Calculated volume per atom and density of states near the Fermi level of crystals of space group Pm-3m

For 14 crystals of space group Pm-3m, the volume per atom and density of states near the Fermi level were calculated with revTPSS, using VASP. The results are gathered in the table below. Unlike the other columns, the mean atomic mass does not come from the calculations but from the formula of each crystal.

| crystal | mean atomic mass (u) | volume per atom (Å³) | DOS within 0.2 eV of the Fermi level (states/eV per atom) |
|---|---|---|---|
| LuB6 | 34.3 | 9.239 | 0.112 |
| MgNi3C | 42.5 | 10.772 | 0.856 |
| Sc3InB | 52.1 | 20.258 | 0.932 |
| Sc3BBi | 70.9 | 20.225 | 0.523 |
| MgNi3Si | 45.7 | 14.543 | 0.575 |
| Fe3NiN | 48.0 | 10.451 | 0.841 |
| Te | 127.6 | 31.863 | 0.547 |
| Sc3InN | 52.7 | 17.592 | 0.474 |
| Fe3PdN | 57.6 | 11.152 | 0.739 |
| Ca3AuN | 66.2 | 22.443 | 0.534 |
| LaB6 | 29.1 | 10.113 | 0.125 |
| YB6 | 22.0 | 9.721 | 0.120 |
| MgNi3B | 42.2 | 11.142 | 0.740 |
| Fe3RhN | 56.9 | 11.046 | 0.786 |

There is a tendency in the table for the mean atomic mass to be higher where the volume per atom is larger. Sc3InB and Fe3PdN are one example that goes against this tendency. Sc3InB has the larger volume per atom (20.258 Å³ against 11.152 Å³), but its mean atomic mass is lower: 52.1 u against 57.6 u.

The tendency does not hold for MgNi3Si and Fe3RhN either. Of the two, MgNi3Si has the larger volume per atom, 14.543 Å³ against 11.046 Å³ for Fe3RhN, while its mean atomic mass, 45.7 u, is lower than the 56.9 u found for Fe3RhN. Among the crystals in the table, Te has the largest volume per atom (31.863 Å³), and LuB6 has the smallest volume per atom (9.239 Å³).